**Band gap and mean nearest-neighbour distance: results for crystals that contain oxygen**

Here are the calculated band gap and mean nearest-neighbour distance of 12 crystals that contain oxygen. Method: PBE, run in GPAW 26.7.0.

| crystal | structure | band gap (eV) | mean nearest-neighbour distance (Å) |
|---|---|---|---|
| Zr2AlAgO6 | P4/mmm | 0.0 | 2.168 |
| Ir3O8 | Cmmm | 0.0 | 1.909 |
| W2CO | P-6m2 | 0.0 | 2.204 |
| BaReO3 | cubic perovskite | 0.0 | 2.191 |
| MnO | I-4m2 | 0.0 | 2.032 |
| WO2 | P4_2/mnm | 0.0 | 1.982 |
| HfWO4 | P4/mmm | 0.0 | 2.153 |
| K2O | P-3 | 1.8 | 2.652 |
| CaTi2PbO6 | Pmm2 | 2.4 | 1.972 |
| NaSr3SbO6 | R-3c | 3.0 | 2.204 |
| LuAlO3 | R3m | 3.6 | 1.946 |
| YAlO3 | C2/m | 4.0 | 1.981 |

Of all crystals here, K2O has the largest mean nearest-neighbour distance (2.652 Å) and Ir3O8 the smallest mean nearest-neighbour distance (1.909 Å). Knowing the band gap of a crystal here does not tell much about its mean nearest-neighbour distance.